# Calculated work function and density of states near the Fermi level of films with (10-11) faces that contain boron

For 6 films with (10-11) faces that contain boron, we calculated the work function and density of states near the Fermi level using PBEsol as implemented in Quantum ESPRESSO 7.5, and the results are collected here.

\begin{tabular}{lrrrr}
\hline
crystal & crystal structure & film & work function (eV) & DOS within 0.2 eV of the Fermi level (states/eV per atom) \\
\hline
MoB2(10-11) & P6/mmm & 6.1 Å & 4.8 & 0.369 \\
MnAl2B6(10-11) & – & 12 Å, Mn at the surface & 4.8 & 0.290 \\
AlB2(10-11) & – & 12 Å, Al at the surface & 4.6 & 0.112 \\
MgAl2B6(10-11) & – & 12 Å, Mg at the surface & 4.0 & 0.309 \\
ZrAl2B6(10-11) & – & 12 Å, Zr at the surface & 3.9 & 0.209 \\
ScB2(10-11) & P6/mmm & 10.7 Å & 3.8 & 0.350 \\
\hline
\end{tabular}

Among these crystals, MoB2(10-11) has the highest density of states near the Fermi level (0.369 states/eV per atom) and AlB2(10-11) the lowest (0.112 states/eV per atom). We find no clear connection between the density of states near the Fermi level and the work function in this set.